Below you'll find the formation energy, density and mean nearest-neighbour distance of 7 crystals of two elements. Everything was calculated in VASP at the HSE06+D3(BJ) level. The mean atomic mass is fixed by the formula alone and isn't an output of the calculations.

```
crystal             formation energy (eV/atom)  density (g/cm³)  mean atomic mass (u)  mean nearest-neighbour distance (Å)
CS2 (rutile)                              0.26            1.599                    25                               1.5402
Se2C (rutile)                             0.81            3.215                    57                               1.6841
CdSe (P6_3/mmc)                          -0.59            6.018                    96                               2.6204
CdSe (zinc blende)                       -0.69            5.730                    96                               2.6213
CdSe (wurtzite)                          -0.69            5.724                    96                               2.6213
CdSe (rock salt)                         -0.64            7.250                    96                               2.7985
CdSe (NiAs type)                         -0.60            7.158                    96                               2.8107
```

Roughly speaking, crystals with a larger mean nearest-neighbour distance tend to have a higher density too. It doesn't hold for CdSe (wurtzite) compared with CdSe (P6_3/mmc). Its mean nearest-neighbour distance is larger (2.6213 Å against 2.6204 Å), yet its density, at 5.724 g/cm³, is lower than that of CdSe (P6_3/mmc), at 6.018 g/cm³.